Listed here are 10 crystals that contain nitrogen together with their minimum optical phonon frequency and effective electron mass, which were computed with PBEsol using Quantum ESPRESSO 7.5.

| crystal | structure | min. optical phonon at Γ (cm⁻¹) | electron mass (mₑ) |
|---|---|---|---|
| GaBN2 | P3m1 | 259.3 | 0.383 |
| Sc3AlN4 | P-43m | 222.1 | 0.489 |
| ScBN2 | R3m | 166.1 | 1.275 |
| Ge3N4 | I-43d | 144.3 | 0.212 |
| Ca3NF3 | Pm-3m | 140.6 | 0.474 |
| ScGaN2 | R3m | 123.1 | 0.222 |
| AlIn4N5 | C2/m | 111.8 | 0.113 |
| InAlN2 | Pmc2_1 | 94.1 | 0.172 |
| YAl2Ga3N6 | P-4m2 | 57.5 | 0.257 |
| BeCdNCl | P3m1 | -105.0 | 0.197 |

Of all the crystals in the table, GaBN2 shows the highest minimum optical phonon frequency (259.3 cm⁻¹) and BeCdNCl the lowest (-105.0 cm⁻¹). In general, a larger effective electron mass goes along with a higher minimum optical phonon frequency in this set. The tendency does not hold for every pair. ScBN2 has the larger effective electron mass (1.275 mₑ against 0.383 mₑ for GaBN2), yet its minimum optical phonon frequency of 166.1 cm⁻¹ is lower than that of GaBN2, at 259.3 cm⁻¹. As is customary, imaginary phonon frequencies appear in the table as negative numbers, and each of them signals that the structure cannot be stable as it stands.